# Distance to the site's neighbours and change in volume per atom of lead-doped crystals

The values in the following table are distance to the site's neighbours and change in volume per atom for 14 lead-doped crystals, all computed with MACE-MPA-0 in MACE 0.3.16.

```
crystal,crystal structure,defect,mean distance to neighbours (Å),change in volume (%)
Ga2InP3,I-4m2,"Pb-doped, cell of 30 atoms",2.690,1.01
Al2B3N5,R3m,"Pb-doped, cell of 40 atoms",2.107,3.04
Al3In,I4/mmm,"Pb-doped, cell of 36 atoms",3.063,1.26
LiTaO3,R3c,"Pb-doped, cell of 40 atoms",2.158,1.87
Sr2RuSnO6,I4/m,"Pb-doped, cell of 40 atoms",2.232,2.17
Y3ZnTlP4,P-43m,"Pb-doped, cell of 36 atoms",2.909,-0.90
Ga3AlAs4,Cm,"Pb-doped, cell of 32 atoms",2.698,1.87
LiTlPd2,I4/mmm,"Pb-doped, cell of 32 atoms",2.879,0.24
In2Ag9Au,P4/mmm,"Pb-doped, cell of 24 atoms",3.044,1.54
TiAs,P6_3/mmc,"Pb-doped, cell of 32 atoms",2.820,1.18
Zr3CN2,P-3m1,"Pb-doped, cell of 24 atoms",2.433,2.64
Zr4Ti4N5,P-4m2,"Pb-doped, cell of 26 atoms",2.668,2.12
Ta2VC3,Immm,"Pb-doped, cell of 30 atoms",2.321,2.40
NaFeO2,C2/m,"Pb-doped, cell of 32 atoms",2.516,2.93
```

Of all entries, Pb-doped Al3In shows the largest distance to the site's neighbours (3.063 Å) and Pb-doped Al2B3N5 the smallest (2.107 Å). Broadly, a larger distance to the site's neighbours comes with a smaller change in volume per atom in this table, although the pattern is not strict. For Pb-doped NaFeO2 and Pb-doped LiTaO3 the order is different: Pb-doped NaFeO2 has the larger distance to the site's neighbours (2.516 Å versus 2.158 Å), while its change in volume per atom (2.93 %) is larger than that of Pb-doped LiTaO3 (1.87 %). Pb-doped Al3In likewise does not follow the pattern when set beside Pb-doped LiTlPd2. With 3.063 Å against 2.879 Å, its distance to the site's neighbours is larger, while its change in volume per atom is larger: 1.26 % for Pb-doped Al3In and 0.24 % for Pb-doped LiTlPd2. For the 3 entries that contain indium, the mean distance to the site's neighbours is 2.932 Å. The remaining entries give 2.522 Å.